Table of elastic constant C33, elastic constant C13 and mean nearest-neighbour distance for crystals that contain calcium

All 18 crystals that contain calcium in the table were calculated in SevenNet with SevenNet-0, and the elastic constant C33, elastic constant C13 and mean nearest-neighbour distance given are the resulting values.

| crystal | C33 (GPa) | C13 (GPa) | mean nearest-neighbour distance (Å) |
|---|---|---|---|
| CaV2PbO6 (P4/mmm) | 225 | 140.69 | 2.09 |
| Ca2FeSbO6 (P4/mmm) | 267 | 87.27 | 2.09 |
| SrCaTi2O6 (P4/mmm) | 312 | 100.74 | 2.11 |
| CaZn2O3 (I4/mmm) | 243 | 104.16 | 2.12 |
| SrCaCr2O4 (I4/mmm) | 125 | 26.65 | 2.18 |
| CaZr4O8 (R-3m) | 66 | 32.09 | 2.19 |
| Ca2SnPbO6 (P4/mmm) | 251 | 60.45 | 2.22 |
| SrCaHf2O6 (P4/mmm) | 338 | 79.78 | 2.23 |
| Ba2CaHf3O9 (P-3m1) | 277 | 106.53 | 2.25 |
| CaInAsO (P6_3mc) | 71 | 24.29 | 2.31 |
| Ca2PbH6 (P-3m1) | 70 | 33.25 | 2.33 |
| K2CaH4 (I4/mmm) | 29 | 8.61 | 2.36 |
| Ca2NF (P-3m1) | 158 | 15.40 | 2.46 |
| CaLi4CdSi2 (R-3m) | 92 | 11.20 | 2.69 |
| Ca2TeO (R-3m) | 88 | 30.38 | 2.74 |
| CaAgAs (P6_3/mmc) | 60 | 32.15 | 2.81 |
| CaAgAs (P-62m) | 92 | 41.00 | 2.86 |
| CaYSbS (P4/mmm) | 113 | 21.30 | 2.99 |

On the whole, crystals with a higher elastic constant C33 also have a higher elastic constant C13, though the trend is not strict. This does not hold for Ca2NF and Ca2PbH6. The elastic constant C33 of Ca2NF is higher (158 GPa against 70 GPa), but its elastic constant C13 of 15.40 GPa is lower than the 33.25 GPa of Ca2PbH6. CaLi4CdSi2 and CaAgAs (P6_3/mmc) go against the tendency as well. With 92 GPa, CaLi4CdSi2 has the higher elastic constant C33 (the figure for CaAgAs (P6_3/mmc) is 60 GPa), but at 11.20 GPa its elastic constant C13 is lower than that of CaAgAs (P6_3/mmc), 32.15 GPa. Taking only the 11 crystals that contain oxygen, the mean elastic constant C13 is 72.09 GPa. For the others it is 23.27 GPa. The elastic constant C13 is highest for CaV2PbO6 and lowest for K2CaH4, at 140.69 GPa and 8.61 GPa respectively.